### Crystals that contain ruthenium and their densities of states near the Fermi level

Listed here are 11 crystals that contain ruthenium with their densities of states near the Fermi level. The values come from calculations with LDA (VWN), run in FLEUR. Relaxed structures served as input, obtained beforehand with PBEsol. Unlike the other columns, the mean atomic mass requires no calculation beyond the formula.

| crystal | structure | DOS within 0.2 eV of the Fermi level (states/eV per atom) | mean atomic mass (u) |
|---|---|---|---|
| CaRu2P2 | I4/mmm | 0.3 | 61 |
| Al4NiCu2Ru | Pmmm | 0.4 | 49 |
| Ba2TiRuO6 | Fm-3m | 0.5 | 52 |
| YRu2Ge2 | I4/mmm | 0.6 | 87 |
| RuW3N4 | P3m1 | 0.6 | 89 |
| TaAlCoRu | Pmmm | 0.7 | 92 |
| TaCoIrRu | Pmmm | 0.9 | 133 |
| Ta2Co3RhRu2 | C2/m | 1.0 | 105 |
| NiCuRu2 | Pmmm | 1.2 | 81 |
| NiPt2Ru | Heusler | 1.4 | 137 |
| NiAgRu6 | P-6m2 | 1.5 | 97 |

- A higher density of states near the Fermi level goes, on the whole, with a higher mean atomic mass.
- Against the trend, NiCuRu2 combines a higher density of states near the Fermi level than TaAlCoRu (1.2 states/eV per atom versus 0.7 states/eV per atom) with a lower mean atomic mass (81 u versus 92 u).
- A mean density of states near the Fermi level of 1.1 states/eV per atom holds for the 4 crystals that contain nickel. For the remaining crystals it is 0.7 states/eV per atom.